The table below holds the mean nearest-neighbour distance and Debye temperature of 12 crystals that contain oxygen. All values were calculated with MACE-MPA-0 in MACE.

| crystal | structure | mean nearest-neighbour distance (Å) | elastic Debye temperature (K) |
|---|---|---|---|
| Mg4Zn3O7 | R-3m | 2.1323 | 626 |
| TiZn2GeO6 | R3 | 1.9230 | 588 |
| BaSrZrGeO6 | F-43m | 2.1435 | 546 |
| Ba2SrZr3O9 | P4/mmm | 2.2858 | 519 |
| AlGaIn2O6 | Pm | 1.9709 | 517 |
| KSn2BiO6 | Fm-3m | 2.2034 | 473 |
| Y2CuO4 | I4/mmm | 2.1272 | 451 |
| K3TaNb2O9 | Cm | 2.0965 | 377 |
| MgZn2CdO4 | Amm2 | 2.0164 | 325 |
| TaNbBi2O8 | P2 | 2.0262 | 323 |
| ZrSiO4 | F-43m | 1.6922 | 318 |
| La5YO9 | P3m1 | 2.4068 | 279 |

Of the crystals listed, La5YO9 has the largest mean nearest-neighbour distance, at 2.4068 Å, and ZrSiO4 the smallest mean nearest-neighbour distance, at 1.6922 Å. The values of Debye temperature and mean nearest-neighbour distance in the table appear unrelated.